We calculate the Fermi velocity and maximum atomic spin moment of 14 crystals of the CsCl type with LDA, running FLEUR, and collect the results in this table. The calculations start from structures already relaxed with PBE. The calculations do not produce the mean atomic mass. We compute it from the formula.

```
crystal	mean Fermi velocity (×10⁵ m/s)	max. spin moment of an atom (μB)	mean atomic mass (u)
GdCu	4.01	6.92	110.40
MnAu	5.44	3.83	125.95
MnRh	3.87	3.35	78.92
CoRu	2.90	1.27	80.00
BeCo	3.26	0.24	33.97
EuCu	3.04	6.71	107.75
FeRh	2.84	3.13	79.38
TiAg	2.26	0.52	77.87
CoRh	2.52	1.99	80.92
VFe	2.51	0.80	53.39
VRu	2.90	0.00	76.01
MnRu	4.54	2.85	78.00
CoAg	2.71	1.68	83.40
MnFe	2.85	1.66	55.39
```

The maximum atomic spin moment ranges from 0.00 μB for VRu to 6.92 μB for GdCu. As a rule, though not without exceptions, the maximum atomic spin moment is larger where the mean atomic mass is higher. Compare CoAg with MnRh: CoAg has a higher mean atomic mass (83.40 u against 78.92 u), and still its maximum atomic spin moment is smaller (1.68 μB against 3.35 μB).